Using PBE+D3(BJ) as implemented in the unnamed plane-wave code, we computed the density and volume per atom of 9 crystals that contain selenium, and the table shows them side by side.

```
crystal         structure  density (g/cm³)  volume per atom (Å³)
FeSe2                Pa-3              7.6                 15.54
ZrHfTaSe6              Cm              7.4                 22.98
Bi2As2Te3Se3           Cm              7.0                 28.13
HfSnSe4              P3m1              6.7                 25.28
Hf2Se3S3               Pm              6.7                 21.40
SbAsSe3              Pnma              5.8                 24.94
Nb2SeS3              P3m1              5.1                 19.41
Ti2TeSeS2              Pm              4.9                 20.67
Al4In4Te2Se3S3       P3m1              4.5                 26.84
```

No clear link between volume per atom and density emerges from these rows. Density follows from two numbers: the mean atomic mass and the volume per atom. Dividing the first, in u, by the second, in Å³, and multiplying by 1.6605 yields g/cm³. Of all the crystals listed, FeSe2 has the highest density (7.6 g/cm³) and Al4In4Te2Se3S3 the lowest density (4.5 g/cm³).